The table below lists the product of resistivity and mean free path and formation energy of 13 crystals of three elements. All values were calculated with r2SCAN in the unnamed code.

| crystal | structure | resistivity × mean free path (×10⁻¹⁶ Ω m²) | formation energy (eV/atom) |
|---|---|---|---|
| Al2CoRu | Heusler | 10.46 | -0.65 |
| Y3ScO | Pm-3m | 11.21 | -1.21 |
| LuAuSn | P6_3mc | 85.76 | -0.81 |
| WSiGe | Fdd2 | 20.50 | 0.09 |
| TiMoSi4 | F222 | 22.22 | -0.48 |
| Ta2PtRu | I4/mmm | 8.49 | -0.52 |
| NbVC | I-4m2 | 11.55 | -0.40 |
| Ti2AlC | R-3m | 17.42 | -0.78 |
| MgZn2Cu | P4/mmm | 10.12 | -0.07 |
| Sc2AlGa | P4/mmm | 18.95 | -0.56 |
| AlCu2Mo3 | P4/mmm | 11.16 | 0.12 |
| WGeC2 | P3m1 | 19.18 | 0.55 |
| NbAlN2 | P3m1 | 16.48 | -1.03 |

Among these crystals, the product of resistivity and mean free path is largest for LuAuSn (85.76 ×10⁻¹⁶ Ω m²) and smallest for Ta2PtRu (8.49 ×10⁻¹⁶ Ω m²). For this set of crystals, the formation energy does not follow the product of resistivity and mean free path in any obvious way. Y3ScO and AlCu2Mo3 are almost equal in product of resistivity and mean free path, at 11.21 ×10⁻¹⁶ Ω m² and 11.16 ×10⁻¹⁶ Ω m², yet they differ clearly in formation energy, which is -1.21 eV/atom for Y3ScO and 0.12 eV/atom for AlCu2Mo3.